### Density and mean nearest-neighbour distance of crystals of space group Pmm2 that contain phosphorus

What the table holds is the density and mean nearest-neighbour distance of 12 crystals of space group Pmm2 that contain phosphorus, and every value comes from an r2SCAN calculation run in the unnamed code.

```
crystal        density (g/cm³)  mean nearest-neighbour distance (Å)
Al3InAsP3                3.381                                2.413
Al2Ga4AsP5               3.753                                2.374
AlGaPN                   3.889                                2.066
AlGaAsP                  3.901                                2.403
Al3In3Sb2AsP3            4.440                                2.506
AlGa3SbAsP2              4.489                                2.428
Al2In2As3P               4.510                                2.474
AlInSbP                  4.536                                2.532
In3SbAsP                 5.352                                2.631
SrHgPBr                  5.365                                2.776
In6Sb5P                  5.487                                2.747
Ta2WMoP4                10.520                                2.485
```

- Of all the crystals here, SrHgPBr gives the largest mean nearest-neighbour distance, 2.776 Å, and AlGaPN the smallest mean nearest-neighbour distance, 2.066 Å.
- As a rough rule in this table, a higher density goes along with a larger mean nearest-neighbour distance, with some exceptions.
- Take Ta2WMoP4 and In3SbAsP, though. The density of Ta2WMoP4 is higher, 10.520 g/cm³ to 5.352 g/cm³, but its mean nearest-neighbour distance, at 2.485 Å, is smaller than the 2.631 Å of In3SbAsP.